The table holds calculated volume per atom and band gap. It covers 10 crystals that contain hydrogen. The calculations used PBE+D3(BJ) in VASP 6.6.1. The mean atomic mass is not a calculated result. It follows from the formula.

| crystal | volume per atom (Å³) | mean atomic mass (u) | band gap (eV) |
|---|---|---|---|
| Au5HBr4 (I4/mmm) | 26.7 | 130.55 | 0.000 |
| La2HSe2I (Pmm2) | 26.6 | 93.94 | 0.196 |
| AsTe3H (R-3) | 22.9 | 91.75 | 0.000 |
| CaScH2N (P-6m2) | 18.0 | 20.21 | 0.610 |
| NaHS (P4/nmm) | 17.8 | 18.69 | 3.188 |
| NaHS (Pbcm) | 16.1 | 18.69 | 3.234 |
| CuBiH4 (Cmmm) | 11.0 | 46.09 | 0.000 |
| LuH2 (fluorite) | 10.2 | 59.00 | 0.000 |
| InAgH4O4 (P2/m) | 10.2 | 29.07 | 0.402 |
| NbSbH8 (Cmmm) | 9.2 | 22.27 | 0.000 |

In most cases a higher mean atomic mass goes with a smaller band gap. This is a tendency, not a law. Compare La2HSe2I and CuBiH4. The mean atomic mass of La2HSe2I is higher: 93.94 u against 46.09 u. But its band gap is larger: 0.196 eV against 0.000 eV. PBE+D3(BJ) usually gives band gaps below the measured ones.